### Computed work function, mean nearest-neighbour distance and surface energy for a set of films that contain germanium

The table below lists the work function, mean nearest-neighbour distance and surface energy of 14 films that contain germanium. All values were calculated with r2SCAN in the unnamed code.

```
crystal,crystal structure,film,work function (eV),mean nearest-neighbour distance (Å),surface energy (J/m²)
YRh2Ge2(100),I4/mmm,4.1 Å,4.4,2.4672,1.66
ScZrGa2Ge2(010),Amm2,5.8 Å,3.8,2.7814,1.25
VGe2(11-20),P6_222,8.7 Å,4.3,2.5274,1.30
WGe(001),P2_13,5.0 Å,4.6,2.5386,1.58
HfNiGe(110),half-Heusler,10.2 Å,4.2,2.4559,2.39
ThRu2Ge2(100),I4/mmm,6.4 Å,4.1,2.5589,2.04
YPt2Ge2(110),P4/nmm,6.3 Å,4.3,2.5805,1.20
GeN2(110),Pa-3,5.0 Å,5.2,1.5445,2.58
NiPtGe(100),Pmmn,4.2 Å,4.9,2.3571,1.38
TiNiGe(110),half-Heusler,5.9 Å,4.3,2.3709,2.41
ReGe2(100),C2/m,8.0 Å,4.8,2.5197,1.70
TiNbSiGe(010),Cm,9.1 Å,4.2,2.5639,1.72
Zr6GeBi2(10-10),P-62m,19.8 Å,3.7,2.8567,1.32
W2Si3Ge(010),Amm2,9.2 Å,4.3,2.5194,2.24
```

- The two ends of the surface energy column are GeN2(110), whose value of 2.58 J/m² is the highest, and YPt2Ge2(110), whose value of 1.20 J/m² is the lowest.
- In this table, a higher surface energy mostly goes along with a smaller mean nearest-neighbour distance.
- One exception is ThRu2Ge2(100) compared with NiPtGe(100): its surface energy is higher, 2.04 J/m² against 1.38 J/m², but its mean nearest-neighbour distance of 2.5589 Å is larger than the 2.3571 Å of NiPtGe(100).
- A further exception concerns TiNbSiGe(010) and VGe2(11-20). TiNbSiGe(010) has the higher surface energy of the two (1.72 J/m² against 1.30 J/m²), yet its mean nearest-neighbour distance of 2.5639 Å is larger than the 2.5274 Å of VGe2(11-20).